**Results for point defects in crystals that contain ruthenium (substitution energy, density of states near the Fermi level, distance to the site's neighbours and change in volume per atom)**

What follows are calculated substitution energy, density of states near the Fermi level, distance to the site's neighbours and change in volume per atom for 8 point defects in crystals that contain ruthenium. I did the calculations in the unnamed plane-wave code at the HSE06 level.

| crystal | crystal structure | defect | substitution energy (eV) | DOS within 0.4 eV of the Fermi level (states/eV per atom) | mean distance to neighbours (Å) | change in volume (%) |
|---|---|---|---|---|---|---|
| NbRu3 | Cu3Au type | V-doped, cell of 32 atoms | 0.41 | 0.82 | 2.65 | -0.9 |
| Ru | hcp | Zr-doped, cell of 36 atoms | -0.40 | 0.63 | 2.72 | 1.5 |
| TiAl5Ru6 | Cmmm | In-doped, cell of 36 atoms | 2.01 | 0.54 | 2.66 | 1.4 |
| AlRu | CsCl type | W-doped, cell of 32 atoms | -0.21 | 0.52 | 2.58 | 0.8 |
| Mg3Sc2Ru | P4/mmm | Li-doped, cell of 54 atoms | -0.08 | 0.34 | 3.15 | -0.2 |
| Sr2RuO4 | I4/mmm | Cl-doped, cell of 35 atoms | 0.77 | 0.28 | 2.43 | 3.5 |
| Al6CoRh2Ru3 | Cmmm | Ni-doped, cell of 48 atoms | -0.85 | 0.27 | 2.59 | 0.2 |
| Al3Rh2Ru | P4/mmm | Zn-doped, cell of 24 atoms | 1.54 | 0.21 | 2.59 | 0.1 |

The substitution energy ranges from -0.85 eV for Ni-doped Al6CoRh2Ru3 up to 2.01 eV for In-doped TiAl5Ru6. I can't find any clear relation between distance to the site's neighbours and substitution energy in this table. Although W-doped AlRu and Zn-doped Al3Rh2Ru are about level in distance to the site's neighbours, at 2.58 Å and 2.59 Å, they are well apart in substitution energy, at -0.21 eV and 1.54 eV. The defect energies assume neutral defects and atoms exchanged with the pure elements.